## Density, effective electron mass and volume per atom of crystals that contain lithium

Listed below are the density, effective electron mass and volume per atom of 8 crystals that contain lithium. The values were calculated with GPAW at the PBE level.

```
crystal      structure  density (g/cm³)  electron mass (mₑ)  volume per atom (Å³)
Li3PS4           I-42m            1.869                1.14                  20.0
LiO              P-62m            2.228                0.80                   8.5
BaLi2S2          P-3m1            3.102                0.66                  23.1
LiGaAsCl    I2_12_12_1            3.290                0.52                  23.6
NaLiCl2         P4/mmm            2.063                0.43                  20.3
Li4Ge2Se5S          P1            3.498                0.42                  23.7
Li2CuBr2Cl        P3m1            3.796                0.34                  19.9
LiGaS2             R3m            3.179                0.20                  18.4
```

As a general tendency, crystals whose effective electron mass is larger have a lower density. One counterexample is found in BaLi2S2, whose effective electron mass is larger than that of NaLiCl2 (0.66 mₑ against 0.43 mₑ) while its density is higher (3.102 g/cm³ against 2.063 g/cm³). The largest effective electron mass is found for Li3PS4 (1.14 mₑ), the smallest for LiGaS2 (0.20 mₑ).